Crystals that contain germanium and their calculated lattice thermal conductivity at 300 K, bulk modulus and elastic constant C44

Using VASP with PBEsol, we computed the lattice thermal conductivity at 300 K, bulk modulus and elastic constant C44 of 9 crystals that contain germanium, and the table reports the results.

```json
[
  {"crystal": "Cs2GeCl6", "structure": "Fm-3m", "lattice thermal conductivity at 300 K (W/(m K))": 1, "bulk modulus (GPa)": 11.64, "C44 (GPa)": 7.5},
  {"crystal": "MgGeP2", "structure": "I-42d", "lattice thermal conductivity at 300 K (W/(m K))": 16, "bulk modulus (GPa)": 68.72, "C44 (GPa)": 44.6},
  {"crystal": "Si4GeSn", "structure": "I-4m2", "lattice thermal conductivity at 300 K (W/(m K))": 30, "bulk modulus (GPa)": 77.45, "C44 (GPa)": 60.3},
  {"crystal": "GeO2", "structure": "P3_221", "lattice thermal conductivity at 300 K (W/(m K))": 6, "bulk modulus (GPa)": 37.65, "C44 (GPa)": 31.7},
  {"crystal": "Si2Ge", "structure": "I4_1/amd", "lattice thermal conductivity at 300 K (W/(m K))": 58, "bulk modulus (GPa)": 85.51, "C44 (GPa)": 70.8},
  {"crystal": "Si7GeC8", "structure": "F-43m", "lattice thermal conductivity at 300 K (W/(m K))": 197, "bulk modulus (GPa)": 216.78, "C44 (GPa)": 235.6},
  {"crystal": "Ca6GeO8", "structure": "Fm-3m", "lattice thermal conductivity at 300 K (W/(m K))": 8, "bulk modulus (GPa)": 113.32, "C44 (GPa)": 69.8},
  {"crystal": "CdGeAs2", "structure": "I-42d", "lattice thermal conductivity at 300 K (W/(m K))": 7, "bulk modulus (GPa)": 60.82, "C44 (GPa)": 38.4},
  {"crystal": "GeSe2", "structure": "I-42d", "lattice thermal conductivity at 300 K (W/(m K))": 2, "bulk modulus (GPa)": 18.19, "C44 (GPa)": 21.1}
]
```

The values of the lattice thermal conductivity at 300 K span a range between Cs2GeCl6, at 1 W/(m K), and Si7GeC8, at 197 W/(m K). The lattice thermal conductivity at 300 K and the elastic constant C44 broadly rise together: a higher lattice thermal conductivity at 300 K usually goes with a higher elastic constant C44. MgGeP2 runs against this trend. Its lattice thermal conductivity at 300 K is higher than that of Ca6GeO8 (16 W/(m K) against 8 W/(m K)), yet its elastic constant C44 is lower (44.6 GPa against 69.8 GPa). Averaged over the 3 crystals that contain silicon, the lattice thermal conductivity at 300 K is 95 W/(m K). For the remaining crystals, the average is 7 W/(m K).